Bulk modulus, transverse speed of sound, longitudinal speed of sound and minimum optical phonon frequency of crystals of space group P3m1

For 8 crystals of space group P3m1 I calculated the bulk modulus, transverse speed of sound, longitudinal speed of sound and minimum optical phonon frequency with PET-MAD-S 1.6, using UPET. The results are in the table below.

```
crystal,bulk modulus (GPa),transverse speed of sound (km/s),longitudinal speed of sound (km/s),min. optical phonon at Γ (cm⁻¹)
ZrTaNb2N4,243.57,4.52,7.288,105.5
Y3Sc2InN6,165.27,4.42,7.377,77.8
Al2GaP2N,99.67,4.19,7.345,92.8
Nb4P3C,190.10,3.75,6.878,52.0
Al2CuAg,98.19,2.50,4.916,75.0
Ta2Nb5VN8,225.91,2.22,5.877,24.7
La2InAu2Ge,72.61,1.60,3.334,48.7
InCuAgAu,94.80,1.32,3.255,50.0
```

The highest transverse speed of sound in the table belongs to ZrTaNb2N4 (4.52 km/s), the lowest to InCuAgAu (1.32 km/s). As a rule, the higher the transverse speed of sound, the higher the longitudinal speed of sound, although the trend is not strict. One exception is ZrTaNb2N4: its transverse speed of sound is higher than that of Y3Sc2InN6 (4.52 km/s against 4.42 km/s), yet its longitudinal speed of sound is lower (7.288 km/s against 7.377 km/s). Mean transverse speed of sound: 3.84 km/s for the 4 crystals that contain nitrogen, 2.29 km/s for all others.